Crystals that contain fluorine: net spin moment per atom and band gap

Calculated net spin moment per atom and band gap for 15 crystals that contain fluorine follow. Method: r2SCAN+rVV10, program: unnamed code.

| crystal | net moment per atom (μB) | band gap (eV) |
|---|---|---|
| MnSb2F12 (P-1) | 0.333 | 2.5 |
| In2NiF4 (I4/mmm) | 0.286 | 2.1 |
| ZrVF6 (Fm-3m) | 0.000 | 1.7 |
| CoF2 (rutile) | 1.000 | 1.6 |
| MnAl2FeF10 (C2/m) | 0.643 | 1.5 |
| CrF2 (P2_1/c) | 1.333 | 1.4 |
| MnIn2F4 (I4/mmm) | 0.714 | 0.9 |
| BaCoF6 (R-3m) | 0.625 | 0.8 |
| SrCoF6 (R-3m) | 0.625 | 0.7 |
| NiAuF6 (R-3) | 0.125 | 0.0 |
| CsLiCoF4 (P4/mmm) | 0.000 | 0.0 |
| NiAuF6 (P3) | 0.164 | 0.0 |
| TiCoF6 (P4/mmm) | 0.375 | 0.0 |
| CrIn2F4 (I4/mmm) | 0.526 | 0.0 |
| In2FeF4 (I4/mmm) | 0.574 | 0.0 |

The 3 crystals that contain nickel have a mean net spin moment per atom of 0.192 μB. The others average 0.562 μB. Sorting by net spin moment per atom gives no recognisable pattern in band gap.